# Table of lattice parameter a, elastic constant C33 and bulk modulus for crystals of space group P3m1 that contain selenium

The lattice parameter a, elastic constant C33 and bulk modulus shown here for 9 crystals of space group P3m1 that contain selenium come from SevenNet-l3i5 calculations run in SevenNet 0.13.0.

```
crystal      a (Å)  C33 (GPa)  bulk modulus (GPa)
Mg2Cu2SeS3  3.8896       98.2               60.68
Zn4TeSe3    4.1375      100.0               51.66
Cd2SeS      4.2928       80.5               49.62
BaTiSe3     4.6930       58.1               48.18
ZnHgSe2     4.2377       89.7               47.22
Zn4Te3Se    4.2988       88.2               46.34
Cd4TeSe3    4.4642       66.7               40.20
YAgSe2      4.7149       51.0               40.18
Hg4TeSe3    4.5077       62.5               38.84
```

Crystals with a larger lattice parameter a mostly have a lower elastic constant C33. One exception is Zn4TeSe3: its lattice parameter a is larger than that of Mg2Cu2SeS3 (4.1375 Å against 3.8896 Å), yet its elastic constant C33 is higher (100.0 GPa against 98.2 GPa). The highest elastic constant C33 in the table belongs to Zn4TeSe3 (100.0 GPa), the lowest to YAgSe2 (51.0 GPa). A mean elastic constant C33 of 92.6 GPa is found for the 3 crystals that contain zinc, against 69.5 GPa for the others. Down the group, with all else equal, the elastic constant C33 falls step by step: Zn4TeSe3 100.0 GPa, Cd4TeSe3 66.7 GPa, Hg4TeSe3 62.5 GPa.